# Formation energy, volume per atom and shear modulus of crystals of four elements

For each of 13 crystals of four elements, the following table gives the formation energy, volume per atom and shear modulus as calculated with PET-OMat-S in UPET 0.3.1.

```
crystal,formation energy (eV/atom),volume per atom (Å³),shear modulus (GPa)
Fe2CoPt2Ru3 (Pmm2),0.053,13.21,127.34
Sc2Al2InN5 (R3m),-1.132,10.59,121.87
Al4NiRhRu2 (Pmm2),-0.798,13.19,107.99
Fe2Co3Ni3Pd (P31m),0.021,11.21,97.79
AlFe6SbN2 (Fm-3m),-0.119,10.86,94.54
Fe5CoPd3Rh (P4mm),-0.035,13.25,61.23
Al3Ni3CuPt (P4mm),-0.577,12.45,58.87
Al2Ga2P3N (I-42m),-0.514,17.93,57.00
Al2Ga3As4P (Cm),-0.408,23.09,40.66
Zn2Ge2Te3Se (P4/mmm),-0.159,24.61,27.59
Fe2NiBi3S8 (R3m),-0.189,22.41,22.04
AlGa2In2Sb5 (R3m),-0.111,32.68,21.85
GaCuAg5Sn (Pmm2),0.011,17.70,15.81
```

Moving to entries with a higher shear modulus, one usually finds that the volume per atom is smaller. An exception is Fe2CoPt2Ru3: its shear modulus (127.34 GPa) is higher than that of AlFe6SbN2 (94.54 GPa), yet its volume per atom, 13.21 Å³, is larger than that of AlFe6SbN2 (10.86 Å³). Splitting the table into the 4 crystals that contain gallium and the rest gives mean values of shear modulus of 33.83 GPa and 79.92 GPa, respectively. For Fe2NiBi3S8 and AlGa2In2Sb5, the shear modulus is nearly identical (22.04 GPa and 21.85 GPa), whereas the volume per atom differs markedly (22.41 Å³ and 32.68 Å³). Among these crystals, Fe2CoPt2Ru3 has the highest shear modulus, 127.34 GPa, and GaCuAg5Sn the lowest shear modulus, 15.81 GPa.